The table holds 15 crystals that contain tungsten. It lists their densities of states near the Fermi level. The unnamed code was used to compute these with HSE06. The crystal structures were relaxed beforehand with r2SCAN. Unlike the other values, the mean atomic mass is not computed. It comes from the formula alone.

| crystal | structure | mean atomic mass (u) | DOS within 0.2 eV of the Fermi level (states/eV per atom) |
|---|---|---|---|
| WN | Cm | 99 | 0.092 |
| Zr2W3N5 | P-6m2 | 80 | 0.175 |
| NbW2Si6 | Fmmm | 70 | 0.225 |
| WSiC2 | P6_3mc | 59 | 0.262 |
| TaW2CN2 | Amm2 | 98 | 0.324 |
| TaWMo2P4 | Pmm2 | 85 | 0.347 |
| Ti2WMoSi4 | Pmm2 | 61 | 0.380 |
| TaWMo2N4 | Pmm2 | 77 | 0.388 |
| TaWMo2As4 | Pmm2 | 107 | 0.389 |
| PtIrWMo | Pmmm | 167 | 0.409 |
| WMo8 | I4/mmm | 106 | 0.427 |
| MgPt2W | P4/mmm | 150 | 0.430 |
| Ta5RuW4 | P4/mmm | 174 | 0.434 |
| TaWMoAs3 | R3 | 114 | 0.479 |
| Ru4W | I4/m | 118 | 0.785 |

Ru4W has the highest density of states near the Fermi level in the table, at 0.785 states/eV per atom. WN has the lowest, at 0.092 states/eV per atom. The density of states near the Fermi level mostly grows with the mean atomic mass. A few crystals may break this pattern. An exception: WN has a mean atomic mass of 99 u, above the 61 u of Ti2WMoSi4. Its density of states near the Fermi level, 0.092 states/eV per atom, is lower than the 0.380 states/eV per atom of Ti2WMoSi4.